### Density of states near the Fermi level and volume per atom of crystals that contain phosphorus

The table lists the density of states near the Fermi level and volume per atom of 13 crystals that contain phosphorus, calculated with PBEsol in GPAW. The mean atomic mass follows from the formula alone and was not calculated.

```json
[
  {"crystal": "GePbP2 (I-42d)", "DOS within 0.2 eV of the Fermi level (states/eV per atom)": 0.046, "mean atomic mass (u)": 85.44, "volume per atom (Å³)": 22.98},
  {"crystal": "Hf3P2S3 (P-62m)", "DOS within 0.2 eV of the Fermi level (states/eV per atom)": 0.152, "mean atomic mass (u)": 86.70, "volume per atom (Å³)": 18.81},
  {"crystal": "TaNbAsP (Imm2)", "DOS within 0.2 eV of the Fermi level (states/eV per atom)": 0.152, "mean atomic mass (u)": 94.94, "volume per atom (Å³)": 16.29},
  {"crystal": "Ca2Cu2AsP (P-6m2)", "DOS within 0.2 eV of the Fermi level (states/eV per atom)": 0.155, "mean atomic mass (u)": 52.19, "volume per atom (Å³)": 18.73},
  {"crystal": "Cu3P (P-3m1)", "DOS within 0.2 eV of the Fermi level (states/eV per atom)": 0.264, "mean atomic mass (u)": 55.40, "volume per atom (Å³)": 12.43},
  {"crystal": "ScBP2 (P-3m1)", "DOS within 0.2 eV of the Fermi level (states/eV per atom)": 0.271, "mean atomic mass (u)": 29.43, "volume per atom (Å³)": 14.72},
  {"crystal": "BaHfPCl (R3m)", "DOS within 0.2 eV of the Fermi level (states/eV per atom)": 0.346, "mean atomic mass (u)": 95.56, "volume per atom (Å³)": 24.02},
  {"crystal": "WP (Pnma)", "DOS within 0.2 eV of the Fermi level (states/eV per atom)": 0.402, "mean atomic mass (u)": 107.41, "volume per atom (Å³)": 14.31},
  {"crystal": "MoP (Pnma)", "DOS within 0.2 eV of the Fermi level (states/eV per atom)": 0.511, "mean atomic mass (u)": 63.46, "volume per atom (Å³)": 14.18},
  {"crystal": "InP (rock salt)", "DOS within 0.2 eV of the Fermi level (states/eV per atom)": 0.523, "mean atomic mass (u)": 72.90, "volume per atom (Å³)": 20.29},
  {"crystal": "Sc2PCl (Fmmm)", "DOS within 0.2 eV of the Fermi level (states/eV per atom)": 0.662, "mean atomic mass (u)": 39.08, "volume per atom (Å³)": 19.30},
  {"crystal": "TaNbP2 (R-3m)", "DOS within 0.2 eV of the Fermi level (states/eV per atom)": 0.719, "mean atomic mass (u)": 83.95, "volume per atom (Å³)": 15.82},
  {"crystal": "NbP (zinc blende)", "DOS within 0.2 eV of the Fermi level (states/eV per atom)": 1.022, "mean atomic mass (u)": 61.94, "volume per atom (Å³)": 21.06}
]
```

The mean atomic mass shows no systematic dependence on the volume per atom among these crystals. Among the entries, the largest volume per atom belongs to BaHfPCl, at 24.02 Å³, and the smallest to Cu3P, at 12.43 Å³. WP (14.31 Å³) and MoP (14.18 Å³) are nearly matched in volume per atom. Their mean atomic mass, by contrast, is 107.41 u and 63.46 u, respectively.